Worked example: outward shift of the neighbours and maximum shift of a host atom for carbon vacancies

Below are 16 carbon vacancies. Their outward shift of the neighbours and maximum shift of a host atom were computed at the PET-OMat-S level with UPET.

```
crystal,crystal structure,defect,mean outward shift of neighbours (Å),max. shift of a host atom (Å)
Ge7C,C2/m,"C vacancy, cell of 31 atoms",-0.2,1.67
TaNb2CN2,Immm,"C vacancy, cell of 29 atoms",-0.1,0.10
SnC,P6_3mc,"C vacancy (site 2 of 2), cell of 31 atoms",0.0,0.04
TaNbCN,R3m,"C vacancy, cell of 27 atoms",0.0,0.06
SiGe3C4,Cm,"C vacancy (site 4 of 4), cell of 31 atoms",0.0,0.16
Ge5C3,P-43m,"C vacancy, cell of 31 atoms",0.0,0.41
GeSiC2,P-4m2,"C vacancy (next to 4 Si), cell of 31 atoms",0.0,0.04
ZrSiC2,Pmc2_1,"C vacancy (4-fold site), cell of 31 atoms",0.0,0.11
YB2C2,P4/mbm,"C vacancy, cell of 29 atoms",0.1,0.54
TiTa2Nb2C5,Cm,"C vacancy (site 4 of 5), cell of 29 atoms",0.1,0.08
ZrHfC2,P4/nmm,"C vacancy (next to 5 Hf and 1 Zr), cell of 31 atoms",0.1,0.08
Ti2Ta3C5,C2/m,"C vacancy (site 3 of 3), cell of 29 atoms",0.1,0.09
Hf2CN,R-3m,"C vacancy, cell of 27 atoms",0.1,0.09
Si2GeC,Cmm2,"C vacancy (site 2 of 2), cell of 31 atoms",0.1,0.54
TaC,rock salt,"C vacancy, cell of 31 atoms",0.1,0.09
Si2PbC3,P3m1,"C vacancy (site 3 of 6), cell of 35 atoms",0.1,0.15
```

We look for a trend between the outward shift of the neighbours and the maximum shift of a host atom. This table shows none. Split the table into two groups. The 5 crystals that contain germanium have a mean maximum shift of a host atom of 0.56 Å. The others have a mean of 0.13 Å.